# Degree of spin polarisation near the Fermi level and maximum atomic spin moment for a set of crystals that contain lanthanum

What follows is a table of 12 crystals that contain lanthanum with their degree of spin polarisation near the Fermi level and maximum atomic spin moment, each value calculated with MS2 in VASP. The geometries come from an earlier relaxation with PBEsol, not from these calculations.

| crystal | degree of spin polarisation (%) | max. spin moment of an atom (μB) |
|---|---|---|
| LaCo5 (P6/mmm) | 74.69 | 1.64 |
| LaFe2Pb2 (I4/mmm) | 29.21 | 2.78 |
| LaNi5 (P6/mmm) | 51.83 | 0.47 |
| LaVO3 (cubic perovskite) | 99.86 | 1.71 |
| La2AlRuO6 (I4/m) | 96.78 | 0.74 |
| La2VFeS6 (Fm-3m) | 99.25 | 1.35 |
| La2AlFeO6 (I4/m) | 100.00 | 0.84 |
| LaFeO3 (cubic perovskite) | 100.00 | 0.85 |
| La2TiGaO6 (P4/mmm) | 61.58 | 0.50 |
| La2VNiO6 (P4/mmm) | 99.87 | 1.42 |
| La2VCuO6 (P4/mmm) | 68.55 | 1.04 |
| KLaHfFeO6 (F-43m) | 100.00 | 1.57 |

Between the degree of spin polarisation near the Fermi level and the maximum atomic spin moment I can see no clear relation in this table. If you separate out the 8 crystals that contain oxygen, their mean degree of spin polarisation near the Fermi level is 90.83 %, against 63.74 % for the remaining ones. Calculations like these leave open whether all of the crystals can be made, and some have so far only been described on paper.